Density of states near the Fermi level and lattice parameter a across a set of crystals of space group R-3m that contain carbon

The workflow computed density of states near the Fermi level and lattice parameter a for 14 crystals of space group R-3m that contain carbon. It used r2SCAN+rVV10 as the method and VASP as the program. The results are collected in the following table. The mean atomic mass is fixed by the composition. The calculations play no part in it.

| crystal | DOS within 0.2 eV of the Fermi level (states/eV per atom) | a (Å) | mean atomic mass (u) |
|---|---|---|---|
| ZrTiC2 | 0.134 | 3.206 | 40.8 |
| Ti4TaC5 | 0.203 | 3.085 | 43.2 |
| Ti4WC5 | 0.212 | 3.055 | 43.5 |
| HfNb4C5 | 0.238 | 3.186 | 61.0 |
| Ta3C2 | 0.267 | 3.134 | 113.4 |
| Ti2Nb2MoC5 | 0.315 | 3.112 | 43.8 |
| Ta2Nb2MoC5 | 0.376 | 3.143 | 70.4 |
| Nb4WC5 | 0.395 | 3.164 | 61.6 |
| Zr3C2 | 0.424 | 3.335 | 59.5 |
| Hf3C2 | 0.468 | 3.277 | 111.9 |
| W2SiC | 0.508 | 2.899 | 101.9 |
| Ti3C2 | 0.520 | 3.068 | 33.5 |
| Mo2SiC | 0.694 | 3.018 | 58.0 |
| Y2C | 0.754 | 3.611 | 63.3 |

The lattice parameter a does not follow the mean atomic mass in any clear way here. Going down the group in the series Ti3C2 3.068 Å, Zr3C2 3.335 Å, Hf3C2 3.277 Å, the lattice parameter a goes up at some steps and down at others.